Fermi velocity, density and mean nearest-neighbour distance computed for crystals that contain titanium

Here are 15 crystals that contain titanium with their Fermi velocity, density and mean nearest-neighbour distance. The values were calculated with WC, using GPAW 26.7.0. Only the mean atomic mass is not a calculated value here. It is taken from the formula of each crystal.

```json
[
  {"crystal": "TiAl2", "structure": "I4/mmm", "mean atomic mass (u)": 33.9, "mean Fermi velocity (×10⁵ m/s)": 4.46, "density (g/cm³)": 3.54, "mean nearest-neighbour distance (Å)": 2.783},
  {"crystal": "Zr2TiAl", "structure": "P4/mmm", "mean atomic mass (u)": 64.3, "mean Fermi velocity (×10⁵ m/s)": 3.34, "density (g/cm³)": 5.53, "mean nearest-neighbour distance (Å)": 2.990},
  {"crystal": "TiGa", "structure": "P4/nmm", "mean atomic mass (u)": 58.8, "mean Fermi velocity (×10⁵ m/s)": 2.71, "density (g/cm³)": 6.06, "mean nearest-neighbour distance (Å)": 2.814},
  {"crystal": "TiCuMo", "structure": "half-Heusler", "mean atomic mass (u)": 69.1, "mean Fermi velocity (×10⁵ m/s)": 1.88, "density (g/cm³)": 6.63, "mean nearest-neighbour distance (Å)": 2.564},
  {"crystal": "TiAlCoMo", "structure": "Pmmm", "mean atomic mass (u)": 57.4, "mean Fermi velocity (×10⁵ m/s)": 3.08, "density (g/cm³)": 6.97, "mean nearest-neighbour distance (Å)": 2.572},
  {"crystal": "TiTaAl2", "structure": "I4/mmm", "mean atomic mass (u)": 70.7, "mean Fermi velocity (×10⁵ m/s)": 3.91, "density (g/cm³)": 7.32, "mean nearest-neighbour distance (Å)": 2.805},
  {"crystal": "TiIn", "structure": "P4/mmm", "mean atomic mass (u)": 81.3, "mean Fermi velocity (×10⁵ m/s)": 3.60, "density (g/cm³)": 7.35, "mean nearest-neighbour distance (Å)": 2.959},
  {"crystal": "TiMo", "structure": "Cmmm", "mean atomic mass (u)": 71.9, "mean Fermi velocity (×10⁵ m/s)": 4.55, "density (g/cm³)": 7.72, "mean nearest-neighbour distance (Å)": 2.645},
  {"crystal": "Ti2AlW", "structure": "P4/mmm", "mean atomic mass (u)": 76.6, "mean Fermi velocity (×10⁵ m/s)": 3.88, "density (g/cm³)": 8.05, "mean nearest-neighbour distance (Å)": 2.721},
  {"crystal": "Ti2NiW", "structure": "P4/mmm", "mean atomic mass (u)": 84.6, "mean Fermi velocity (×10⁵ m/s)": 3.30, "density (g/cm³)": 9.73, "mean nearest-neighbour distance (Å)": 2.649},
  {"crystal": "TiTaC2", "structure": "P4/mmm", "mean atomic mass (u)": 63.2, "mean Fermi velocity (×10⁵ m/s)": 6.97, "density (g/cm³)": 9.97, "mean nearest-neighbour distance (Å)": 2.185},
  {"crystal": "HfTiN2", "structure": "P4/mmm", "mean atomic mass (u)": 63.6, "mean Fermi velocity (×10⁵ m/s)": 7.57, "density (g/cm³)": 10.00, "mean nearest-neighbour distance (Å)": 2.191},
  {"crystal": "TiRu2Mo", "structure": "P4/mmm", "mean atomic mass (u)": 86.5, "mean Fermi velocity (×10⁵ m/s)": 4.34, "density (g/cm³)": 10.02, "mean nearest-neighbour distance (Å)": 2.624},
  {"crystal": "TiTaRu2", "structure": "P4/mmm", "mean atomic mass (u)": 107.7, "mean Fermi velocity (×10⁵ m/s)": 3.40, "density (g/cm³)": 12.03, "mean nearest-neighbour distance (Å)": 2.666},
  {"crystal": "TiAlPt2", "structure": "P4mm", "mean atomic mass (u)": 116.3, "mean Fermi velocity (×10⁵ m/s)": 3.05, "density (g/cm³)": 12.41, "mean nearest-neighbour distance (Å)": 2.583}
]
```

I could not find any clear connection between the Fermi velocity and the density in these crystals. The Fermi velocity ranges from 1.88 ×10⁵ m/s for TiCuMo up to 7.57 ×10⁵ m/s for HfTiN2.